In the table below, 10 films with (10-11) faces are listed together with their mean nearest-neighbour distance and minimum direct gap, which were calculated with PBEsol using the unnamed code.

| crystal | crystal structure | film | mean nearest-neighbour distance (Å) | minimum direct gap (eV) |
|---|---|---|---|---|
| CaMg2Sb2(10-11) | P-3m1 | 17.7 Å | 2.87 | 1.0 |
| SrMg2As2(10-11) | P-3m1 | 16.9 Å | 2.74 | 1.5 |
| Mg3P2(10-11) | P-3m1 | 12.5 Å | 2.51 | 1.4 |
| TeSe2(10-11) | – | 10 Å, Se at the surface | 2.47 | 0.2 |
| In2O3(10-11) | R-3c | 9.1 Å | 2.07 | 1.0 |
| Ag6TeO6(10-11) | R-3 | 10.0 Å | 2.06 | 0.4 |
| Zr2Ge4SeO11(10-11) | – | 12 Å, Se at the surface | 1.91 | 2.3 |
| ZnGeO3(10-11) | R-3 | 4.1 Å | 1.89 | 2.4 |
| TiZnO3(10-11) | R-3 | 8.4 Å | 1.85 | 2.8 |
| TiO2(10-11) | P6_222 | 7.8 Å | 1.80 | 3.6 |

The minimum direct gap ranges from 0.2 eV for TeSe2(10-11) to 3.6 eV for TiO2(10-11). A larger mean nearest-neighbour distance tends to go with a smaller minimum direct gap in this table. SrMg2As2(10-11) and Ag6TeO6(10-11) run against this tendency. Although SrMg2As2(10-11) has the larger mean nearest-neighbour distance (2.74 Å, compared with 2.06 Å for Ag6TeO6(10-11)), its minimum direct gap of 1.5 eV is larger than the 0.4 eV of Ag6TeO6(10-11).